## Point defects in crystals that contain selenium: distance to the site's neighbours and change in volume per atom

The distance to the site's neighbours and change in volume per atom were calculated for 10 point defects in crystals that contain selenium. The method is CHGNet 0.3.0. The program is the chgnet package.

| crystal | crystal structure | defect | mean distance to neighbours (Å) | change in volume (%) |
|---|---|---|---|---|
| MnNiTeSe | P3m1 | 25% P | 2.31 | -7.3 |
| CdSe | wurtzite | Al-doped, cell of 36 atoms | 2.41 | -1.5 |
| Bi2SeO2 | I4/mmm | 25% Pb | 2.47 | 3.1 |
| Cd4SeS3 | P3m1 | 11.1% P | 2.52 | -0.2 |
| Zn3SeS2 | Cm | 25% Sb | 2.60 | 5.6 |
| Zn4CdSe5 | R3m | 6.67% Sb | 2.61 | 1.1 |
| Cr4AlCuSe8 | F-43m | 6.25% I | 2.76 | 2.3 |
| Cd3Hg2Te3Se2 | R3m | In-doped, cell of 30 atoms | 2.87 | 0.2 |
| Sn4Bi2Se7 | C2/m | 12.5% Sb | 2.95 | 0.2 |
| PbSe | rock salt | 3.7% Na | 3.09 | -0.8 |

There is no clear link between the distance to the site's neighbours and the change in volume per atom here. The change in volume per atom is largest for Zn3SeS2 with 25% Sb (5.6 %) and smallest for MnNiTeSe with 25% P (-7.3 %).